This table collects 7 films that contain lead together with their band gap, ionisation energy and electron affinity. The values come from calculations with SCAN, run in VASP. Before these calculations, the crystal structures had been relaxed with a different method, PBE.

| crystal | crystal structure | film | band gap (eV) | ionisation energy (eV) | electron affinity (eV) |
|---|---|---|---|---|---|
| PbCO3(001) | Pnma | 17.1 Å | 3.66 | 6.3 | 2.64 |
| SnPbSe2(100) | P4/nmm | 4.3 Å | 1.51 | 4.9 | 3.43 |
| PbSe(001) | rock salt | 15.5 Å | 0.96 | 4.8 | 3.79 |
| Pb2SeS(11-20) | R-3m | 10.8 Å | 0.26 | 4.6 | 4.38 |
| PbS(110) | rock salt | 10.6 Å | 0.21 | 4.5 | 4.34 |
| Sn4PbTe5(110) | I4/mmm | 12.9 Å | 0.58 | 4.2 | 3.64 |
| Ge2PbTe3(11-20) | – | 13 Å, Pb at the surface | 0.50 | 4.2 | 3.70 |

Crystals with a larger band gap mostly have a smaller electron affinity. PbSe(001) and Sn4PbTe5(110) go against this. With 0.96 eV, PbSe(001) has the larger band gap (for Sn4PbTe5(110) it is 0.58 eV), but the electron affinity of PbSe(001), 3.79 eV, is larger than that of Sn4PbTe5(110), 3.64 eV. Of all the crystals in the table, PbCO3(001) has the largest band gap, 3.66 eV, and PbS(110) has the smallest, 0.21 eV.